### A data brief on crystals of four elements: net spin moment per atom and density of states near the Fermi level

The table below gives the net spin moment per atom and density of states near the Fermi level of 7 crystals of four elements, calculated with PBE in GPAW 26.7.0. All geometries had been relaxed with PBEsol prior to the calculations reported here. Unlike the other columns, the mean atomic mass is taken from the formula, not calculated. Some of these crystals exist only on paper, and calculations of this kind do not show which of them can be made.

```
crystal	mean atomic mass (u)	net moment per atom (μB)	DOS within 0.2 eV of the Fermi level (states/eV per atom)
Al5Ag2IrRu (Pmm2)	71.5	0.086	0.679
InCo6BiN2 (P4/mmm)	70.5	0.568	0.723
Mn2CuAgSb2 (P-4m2)	87.5	0.000	0.523
TiSnPbC (Pmm2)	96.4	0.397	0.584
NiPt2RuSi4 (Pm)	82.8	0.000	0.390
Co2Ru2Si3Ge (Pm)	59.6	0.139	0.612
K2OsBr2Cl4 (Imm2)	63.3	0.220	0.546
```

In most cases, a crystal whose density of states near the Fermi level is higher also has a larger net spin moment per atom. The trend does not hold for Al5Ag2IrRu and TiSnPbC. Although Al5Ag2IrRu has a higher density of states near the Fermi level (0.679 states/eV per atom versus 0.584 states/eV per atom), its net spin moment per atom is smaller, at 0.086 μB compared with 0.397 μB.